**Mean nearest-neighbour distance, Drude plasma energy and product of resistivity and mean free path of crystals that contain aluminium**

The mean nearest-neighbour distance, Drude plasma energy and product of resistivity and mean free path in the following table were computed in VASP 6.6.1 with PBEsol, for 6 crystals that contain aluminium.

```
crystal    structure  mean nearest-neighbour distance (Å)  Drude plasma energy (eV)  resistivity × mean free path (×10⁻¹⁶ Ω m²)
Al3NiCuPt       Amm2                                2.525                      6.49                                         9.6
Al2Cu2Ag         R3m                                2.594                      7.05                                        10.0
AlCu2Mo3      P4/mmm                                2.633                      5.09                                        10.2
ScAl3Ni2       P-3m1                                2.532                      4.87                                        11.0
Al2CoIr       P4/mmm                                2.498                      3.90                                        19.7
AlWCN           P3m1                                1.956                      3.06                                        23.0
```

The mean nearest-neighbour distance ranges from 1.956 Å for AlWCN to 2.633 Å for AlCu2Mo3. Looking down the columns, the crystals with the higher Drude plasma energy usually also have the larger mean nearest-neighbour distance. Al3NiCuPt and AlCu2Mo3 go against this. The Drude plasma energy of Al3NiCuPt is higher (6.49 eV against 5.09 eV), but its mean nearest-neighbour distance is smaller than that of AlCu2Mo3 (2.525 Å against 2.633 Å).